This table lists the maximum lasting d-shell moment and Sommerfeld coefficient of 10 crystals of space group P4/mmm, calculated with PBEsol+DMFT in w2dynamics 1.1.5 on the bands of Quantum ESPRESSO 7.5. Structural relaxation was carried out separately, with r2SCAN, before the properties were computed. The calculations assume a paramagnet at 600 K. The column of mean atomic mass is computed from composition, not from the calculations.

| crystal | mean atomic mass (u) | max. lasting moment of a d shell (μB) | Sommerfeld coefficient γ (mJ/(K²·mol of atoms)) |
|---|---|---|---|
| Al3CuRu2 | 57.77 | 0.04 | 0.700 |
| Ru2WMo | 120.48 | 0.14 | 2.861 |
| TaRh | 141.93 | 0.00 | 1.800 |
| In2Rh | 110.85 | 0.05 | 1.184 |
| TaRuPb2O6 | 79.24 | 0.54 | 2.538 |
| TiAlCo2 | 48.18 | 0.30 | 3.302 |
| Ni6PtSn | 83.24 | 0.36 | 5.922 |
| TaNbB2 | 73.87 | 0.04 | 0.446 |
| BaCuO2 | 58.22 | 0.10 | 0.498 |
| VCu3 | 60.40 | 0.48 | 2.215 |

Crystals with a larger maximum lasting d-shell moment tend to have a larger Sommerfeld coefficient as well, although the relation is not strict. BaCuO2 and TaRh run against the tendency: with a maximum lasting d-shell moment of 0.10 μB against 0.00 μB, BaCuO2 has the larger maximum lasting d-shell moment, whereas its Sommerfeld coefficient, 0.498 mJ/(K²·mol of atoms) against 1.800 mJ/(K²·mol of atoms), is smaller.

TaRuPb2O6 and TiAlCo2 also do not follow the tendency. The maximum lasting d-shell moment of TaRuPb2O6 is 0.54 μB and that of TiAlCo2 is 0.30 μB, so TaRuPb2O6 has the larger maximum lasting d-shell moment. Its Sommerfeld coefficient, however, is 2.538 mJ/(K²·mol of atoms), which is smaller than the 3.302 mJ/(K²·mol of atoms) of TiAlCo2. Separating the 3 crystals that contain copper from the others gives mean values of the Sommerfeld coefficient of 1.138 mJ/(K²·mol of atoms) and 2.579 mJ/(K²·mol of atoms), respectively. The Sommerfeld coefficient ranges from 0.446 mJ/(K²·mol of atoms) for TaNbB2 to 5.922 mJ/(K²·mol of atoms) for Ni6PtSn.